Using VASP 6.6.1 with r2SCAN, we calculated the surface energy, mean nearest-neighbour distance, minimum direct gap and ionisation energy of 9 films with (001) faces that contain iodine. The table summarises these values.

```
crystal       crystal structure    film  surface energy (J/m²)  mean nearest-neighbour distance (Å)  minimum direct gap (eV)  ionisation energy (eV)
La3SiI5(001)                P-1   9.1 Å                   0.09                                3.003                      0.7                   3.994
AuTeI(001)               P2_1/c  14.3 Å                   0.19                                2.647                      1.1                   6.145
CsI3(001)                  Pnma  10.5 Å                   0.09                                3.152                      2.2                   6.168
InI(001)                   Cmcm   4.7 Å                   0.12                                3.158                      2.3                   5.528
NaIO4(001)               I4_1/a   5.9 Å                   0.25                                1.879                      3.1                   8.659
CaI2(001)                  Pnnm   6.8 Å                   0.32                                3.040                      4.0                   6.102
CsBaI3(001)                Pnma  10.1 Å                   0.15                                3.527                      4.2                   5.783
CsI(001)              rock salt  15.6 Å                   0.08                                3.867                      4.5                   5.669
NaI(001)              rock salt  12.8 Å                   0.13                                3.185                      4.6                   6.263
```

There is a general tendency for the mean nearest-neighbour distance to be larger in crystals whose minimum direct gap is larger. Not every pair follows this. Although NaIO4(001) has a larger minimum direct gap than La3SiI5(001) (3.1 eV against 0.7 eV), its mean nearest-neighbour distance is smaller (1.879 Å against 3.003 Å).